We consider 10 crystals that contain bismuth. Their formation energy, volume per atom and maximum atomic spin moment were calculated with VASP at the PBE level and are listed below. Unlike the other columns, the mean atomic mass is not calculated but taken from the formula.

| crystal | structure | formation energy (eV/atom) | volume per atom (Å³) | mean atomic mass (u) | max. spin moment of an atom (μB) |
|---|---|---|---|---|---|
| Rb2K4MnBi5 | Pmmn | −0.262 | 44.3 | 119 | 4.00 |
| Ba6MnBi5 | Pmmn | −0.708 | 42.4 | 160 | 3.85 |
| BaVBi2 | I4/mmm | −0.253 | 32.6 | 152 | 2.06 |
| SrCoPdBi2 | P2_1/m | −0.323 | 24.9 | 134 | 1.49 |
| Co2PbBi3 | Pnnm | 0.264 | 23.9 | 159 | 0.01 |
| Ti4MnBi2 | I4/mcm | −0.272 | 20.0 | 95 | 0.79 |
| Li2CdNi11Bi7 | Pm | 0.050 | 17.6 | 106 | 0.00 |
| NiPd2Bi | Pmma | −0.070 | 16.7 | 120 | 0.00 |
| Sc2TiBiO6 | R32 | −2.594 | 12.9 | 44 | 0.36 |
| AlCoBi2O6 | P4/mmm | −1.461 | 10.9 | 60 | 0.52 |

Averaged over the 3 crystals that contain manganese, the maximum atomic spin moment is 2.88 μB. For the remaining crystals the mean is 0.63 μB. As the maximum atomic spin moment increases, the volume per atom mostly increases too. Not every pair follows this pattern. For AlCoBi2O6 the maximum atomic spin moment is 0.52 μB and for Li2CdNi11Bi7 it is 0.00 μB, so AlCoBi2O6 has the larger maximum atomic spin moment, yet the volume per atom of AlCoBi2O6, 10.9 Å³, is smaller than the 17.6 Å³ of Li2CdNi11Bi7.

Some of these crystals exist only on paper, and calculations of this kind do not show whether all of them can be made.